The values of volume per atom and formation energy in this table are calculated, not measured. They come from PBE runs in VASP for 13 crystals that contain barium. The column of mean atomic mass comes from the formula, not from the calculations.

```
crystal               volume per atom (Å³)  mean atomic mass (u)  formation energy (eV/atom)
BaSrAs (Imm2)                        36.49                 99.96                      -0.823
Ba3Ge2Pb7 (C2/m)                     33.04                167.30                      -0.345
Ba2PrNiSe5 (Cmc2_1)                  30.79                 96.57                      -1.717
Ba3NiP2O (P4/mmm)                    29.74                 78.38                      -1.094
Ba3Mg2Hf3As10 (Amm2)                 25.07                 96.96                      -0.597
BaSeO4 (F-43m)                       19.15                 46.72                      -1.504
Ba2TlReO6 (Fm-3m)                    17.70                 76.12                      -1.925
BaSr3In4O10 (P1)                     16.55                 56.64                      -2.093
BaSrDyTaO6 (F-43m)                   15.29                 66.44                      -3.088
BaSrYTaO6 (F-43m)                    15.18                 59.08                      -3.157
Ba2Ti4SnPbO12 (Amm2)                 14.43                 49.20                      -2.735
BaSr2Sn3O9 (P4/mmm)                  14.16                 54.18                      -2.174
BaNi8P4 (I4/m)                       13.72                 56.21                      -0.642
```

In this table, the volume per atom tends to be larger where the mean atomic mass is higher. Compare BaSrYTaO6 with BaSeO4. The mean atomic mass of BaSrYTaO6 is higher, at 59.08 u versus 46.72 u. Its volume per atom, at 15.18 Å³ versus 19.15 Å³, is smaller all the same. Averaged over the 8 crystals that contain oxygen, the volume per atom is 17.77 Å³. Averaged over all others, it is 27.82 Å³.

With PBE, calculated volumes are usually a little above measured ones. This makes the densities a little too low.